Crystals of space group P-4m2: Fermi velocity and density of states near the Fermi level

Here you will find calculated values of the Fermi velocity and density of states near the Fermi level for 13 crystals of space group P-4m2. The calculations were done with r2SCAN in VASP 6.6.1. Before these calculations, all structures were relaxed with a different method, PBEsol.

```
crystal  mean Fermi velocity (×10⁵ m/s)  DOS within 0.2 eV of the Fermi level (states/eV per atom)
Ni2BrN                              2.4                                                      0.695
FeCoN2                              3.3                                                      0.620
TiAlN2                              3.3                                                      0.519
CrFeN2                              3.8                                                      0.465
Pb3C                                6.8                                                      0.462
GaSbP2                              5.7                                                      0.452
Pb2NCl                              3.7                                                      0.417
ZnCuO2                              2.3                                                      0.395
Ni2BiBr                             1.6                                                      0.387
Ni2NCl                              1.4                                                      0.359
Sn3C                                8.9                                                      0.321
VAlN2                               1.7                                                      0.270
CdCuO2                              4.9                                                      0.237
```

The density of states near the Fermi level ranges from 0.237 states/eV per atom for CdCuO2 to 0.695 states/eV per atom for Ni2BrN. Knowing the density of states near the Fermi level of a crystal in this set does not tell you much about its Fermi velocity.